## Point defects in crystals that contain iodine: distance to the site's neighbours, maximum gap near the Fermi level and change in volume per atom

The distance to the site's neighbours, maximum gap near the Fermi level and change in volume per atom given here for 7 point defects in crystals that contain iodine are calculated values (r2SCAN, VASP).

```
crystal    crystal structure                      defect  mean distance to neighbours (Å)  max. gap near the Fermi level (eV)  change in volume (%)
NaCa2TlI6               Amm2  Cl-doped, cell of 30 atoms                             3.07                               3.839                −1.657
CsMnI3              P6_3/mmc   K-doped, cell of 30 atoms                             4.15                               2.794                −1.107
NaIO4                 I4_1/a  Li-doped, cell of 24 atoms                             2.54                               2.576                −1.511
CuI              zinc blende  Se-doped, cell of 32 atoms                             2.32                               1.676                −1.731
MnSbSe2I                C2/m                    16.7% Sn                             2.99                               1.024                −0.219
CdHgPI                  Pmm2                      25% Al                             2.37                               0.971                −1.453
InI                     Cmcm  Zn-doped, cell of 28 atoms                             3.17                               0.867                −3.676
```

With 4.15 Å, the distance to the site's neighbours of K-doped CsMnI3 is the largest in the set. With 2.32 Å, that of Se-doped CuI is the smallest. No clear relation between the maximum gap near the Fermi level and the distance to the site's neighbours is apparent in this table.